Using VASP, the band gaps of the 12 crystals that contain zinc collected in this table were computed with HSE06. Before these calculations, the structures had been relaxed with LDA. The column of mean atomic masses is derived from the formulas rather than computed.

| crystal | structure | mean atomic mass (u) | band gap (eV) |
|---|---|---|---|
| ZnHgS2 | P3m1 | 82.52 | 0.9 |
| ZnCd3Te2Se2 | Cmm2 | 101.97 | 1.6 |
| K2Zn3TeN2 | P6/mmm | 53.74 | 1.8 |
| ZnCdSe2 | R3m | 83.93 | 2.0 |
| ZnCdSeS | R3m | 72.21 | 2.4 |
| ZnO | zinc blende | 40.69 | 2.5 |
| Zn4Se3S | Cm | 66.31 | 2.9 |
| Zn5Se2S3 | R3m | 58.10 | 2.9 |
| MgZnSe2 | P3m1 | 61.91 | 2.9 |
| MgZnO2 | P4/mmm | 30.42 | 3.6 |
| ZnS | R3m | 48.72 | 3.7 |
| ZnSiN2 | Pna2_1 | 30.37 | 5.2 |

Crystals with a higher mean atomic mass tend to have a smaller band gap. An exception is Zn4Se3S: its mean atomic mass (66.31 u) is higher than that of K2Zn3TeN2 (53.74 u), yet its band gap, 2.9 eV, is larger than that of K2Zn3TeN2 (1.8 eV). A further counterexample is given by Zn5Se2S3 relative to ZnO. Here the higher mean atomic mass belongs to Zn5Se2S3 (58.10 u vs. 40.69 u), and yet Zn5Se2S3 has a larger band gap, 2.9 eV as opposed to 2.5 eV. With 5.2 eV, ZnSiN2 shows the largest band gap in the table, while the smallest band gap, 0.9 eV, belongs to ZnHgS2.